Films with (010) faces and their calculated ionisation energy and electron affinity

The following table summarises the ionisation energy and electron affinity obtained so far for 6 films with (010) faces. Every value comes from a calculation with PBEsol, run in GPAW 26.7.0 with local orbitals. Structural relaxation had already been carried out with PBE before these values were calculated.

```
crystal         crystal structure    film  ionisation energy (eV)  electron affinity (eV)
Ta2AsP(010)                  Imm2   3.4 Å                   4.861                    4.78
AlGaInAs3(010)               Imm2   6.2 Å                   4.969                    4.68
CoP2(010)                  P2_1/c  11.1 Å                   5.012                    4.89
Al2AsP(010)                    Cm  11.9 Å                   5.416                    4.34
Si2N2O(010)                Cmc2_1   5.5 Å                   6.185                    3.35
HfTiO4(010)                P2_1/m   7.3 Å                   7.473                    4.18
```

- In most cases, the crystals whose ionisation energy is higher are those whose electron affinity is smaller.
- Against this trend, CoP2(010) combines a higher ionisation energy than Ta2AsP(010) (5.012 eV versus 4.861 eV) with an electron affinity that is larger (4.89 eV versus 4.78 eV).
- The highest ionisation energy in the table belongs to HfTiO4(010) (7.473 eV), and the lowest to Ta2AsP(010) (4.861 eV).
- The mean ionisation energy of the 3 crystals that contain arsenic is 5.082 eV. The crystals that remain have a mean ionisation energy of 6.223 eV.